Listed here are 8 crystals that contain selenium together with their formation energy, isotopically pure lattice thermal conductivity at 300 K and mean nearest-neighbour distance, as calculated in UPET at the PET-OMat-S+D3(BJ) level. Unlike the other columns, the mean atomic mass is fixed by the formula and was not calculated.

```
crystal	formation energy (eV/atom)	lattice thermal conductivity at 300 K, single isotopes (W/(m K))	mean nearest-neighbour distance (Å)	mean atomic mass (u)
MgZn2Se2S (Imm2)	-0.91	12	2.42	57.51
Mg3CdSe4 (P-43m)	-1.06	7	2.57	62.65
Mg2TeSe (I-42d)	-1.01	7	2.62	63.80
BaSe3 (P-42_1m)	-1.07	1	2.65	93.56
Cd3TeSe2 (I-4m2)	-0.48	4	2.69	103.80
Cd2TeSe (I-42d)	-0.45	4	2.70	107.85
WSe2 (R3m)	-0.55	40	2.54	113.93
WTeSe (R3m)	-0.29	20	2.61	130.14
```

The isotopically pure lattice thermal conductivity at 300 K ranges from 1 W/(m K) for BaSe3 to 40 W/(m K) for WSe2. Crystals with a higher isotopically pure lattice thermal conductivity at 300 K generally have a smaller mean nearest-neighbour distance, though not without exception.

Cd2TeSe and BaSe3 run against this trend. The isotopically pure lattice thermal conductivity at 300 K of Cd2TeSe is higher (4 W/(m K) versus 1 W/(m K)), while its mean nearest-neighbour distance is larger (2.70 Å versus 2.65 Å). Splitting the table, the 3 crystals that contain cadmium give a mean isotopically pure lattice thermal conductivity at 300 K of 5 W/(m K), while the others give 16 W/(m K).